For 10 crystals that contain gold, the maximum zone-centre phonon frequency without LO shift and mean nearest-neighbour distance given here were calculated with CHGNet 0.3.0, using the chgnet package. The column giving the mean atomic mass follows from the formula and therefore carries no computational uncertainty.

| crystal | mean atomic mass (u) | max. phonon at Γ, no LO shift (cm⁻¹) | mean nearest-neighbour distance (Å) |
|---|---|---|---|
| Cs2AuPtF6 (Fm-3m) | 77.19 | 531.1 | 2.334 |
| AlAu2 (I4/mmm) | 140.31 | 216.2 | 2.693 |
| Ca2AuAs (Heusler) | 88.01 | 141.0 | 3.160 |
| MnAu2 (I4/mmm) | 149.63 | 129.6 | 2.807 |
| TaAu (P4/mmm) | 188.96 | 117.6 | 2.917 |
| Ag3Au (Cu3Au type) | 130.15 | 112.4 | 2.941 |
| AuSn (NiAs type) | 157.84 | 87.2 | 2.902 |
| Au5Sn (R32) | 183.93 | 59.4 | 2.915 |
| RbAu (CsCl type) | 141.22 | 50.8 | 3.644 |
| CsAu (CsCl type) | 164.94 | 26.2 | 3.820 |

Taken as a whole, the data suggest that a larger mean nearest-neighbour distance is usually accompanied by a lower maximum zone-centre phonon frequency without LO shift. An exception is Ca2AuAs compared with AuSn: its mean nearest-neighbour distance is larger, 3.160 Å against 2.902 Å, yet its maximum zone-centre phonon frequency without LO shift, 141.0 cm⁻¹, is higher than the 87.2 cm⁻¹ of AuSn. Of all entries, the mean nearest-neighbour distance is largest for CsAu and smallest for Cs2AuPtF6, the values being 3.820 Å and 2.334 Å respectively.